Calculated densities of states near the Fermi level of crystals that contain carbon

We calculate the densities of states near the Fermi level of 9 crystals that contain carbon with LDA, using GPAW 26.7.0, and collect the results in the table below. A relaxation with PBEsol provides the crystal structures for these calculations. The formula gives the mean atomic mass, so no calculation enters it.

| crystal | mean atomic mass (u) | DOS within 0.2 eV of the Fermi level (states/eV per atom) |
|---|---|---|
| SiSnPbC (Pmn2_1) | 92 | 0.4 |
| Zr2Ga6C (Fm-3m) | 68 | 0.6 |
| Nb2AlC (P6_3/mmc) | 56 | 0.4 |
| TiCr2MoC2 (P4mm) | 45 | 0.6 |
| MoC2 (P6_222) | 40 | 0.4 |
| ZrTi2CrC4 (C2/m) | 36 | 0.5 |
| VMnC2 (P-6m2) | 32 | 0.3 |
| Si3GeC2 (Imm2) | 30 | 0.1 |
| Si2C (P-3m1) | 23 | 0.2 |

The table shows a tendency for density of states near the Fermi level and mean atomic mass to rise together. Compare TiCr2MoC2 with SiSnPbC: TiCr2MoC2 has the higher density of states near the Fermi level, 0.6 states/eV per atom against 0.4 states/eV per atom, while its mean atomic mass of 45 u is lower than the 92 u of SiSnPbC. A further case is ZrTi2CrC4, which has a higher density of states near the Fermi level than Nb2AlC (0.5 states/eV per atom and 0.4 states/eV per atom) but a mean atomic mass that is lower than the one for Nb2AlC (36 u versus 56 u). On average, the density of states near the Fermi level comes to 0.2 states/eV per atom for the 3 crystals that contain silicon and to 0.5 states/eV per atom for the rest.